## Computed lattice parameter c, density and mean nearest-neighbour distance of crystals of space group P-31m

Calculated lattice parameter c, density and mean nearest-neighbour distance are given here for 11 crystals of space group P-31m. The method is vdW-DF-C09, and the program is SIESTA. No calculation enters the mean atomic mass. It is fixed by the composition.

```
crystal,c (Å),mean atomic mass (u),density (g/cm³),mean nearest-neighbour distance (Å)
La2MoO6,4.489,52.2,5.978,2.05
ZrCl3,5.932,49.4,3.504,2.53
In2MoO6,4.423,46.8,6.497,1.99
CaIr2O6,4.686,57.8,7.677,2.01
TiCl3,5.777,38.6,2.933,2.41
CaRh2O6,4.703,38.0,5.155,1.99
SnCl3,5.773,56.3,3.507,2.66
CaCo2O6,4.935,28.2,4.220,1.89
Al2MoO6,4.259,27.3,4.818,1.91
Ag5Pb2O6,6.456,80.7,8.785,2.16
HfCl3,5.919,71.2,5.192,2.50
```

The mean nearest-neighbour distance ranges from 1.89 Å for CaCo2O6 to 2.66 Å for SnCl3. The lattice parameter c and the mean nearest-neighbour distance tend to rise together in this table. One exception is Ag5Pb2O6. Its lattice parameter c of 6.456 Å exceeds the 5.773 Å of SnCl3. Its mean nearest-neighbour distance, 2.16 Å, is nevertheless smaller than the 2.66 Å of SnCl3. Another departure from the tendency involves CaCo2O6 and La2MoO6. Of the two, CaCo2O6 has the larger lattice parameter c (4.935 Å versus 4.489 Å). Its mean nearest-neighbour distance is smaller, however, with 1.89 Å versus 2.05 Å for La2MoO6. The series TiCl3 2.41 Å, ZrCl3 2.53 Å, HfCl3 2.50 Å differs in one element only, taken from one group. The mean nearest-neighbour distance shows no steady trend along it.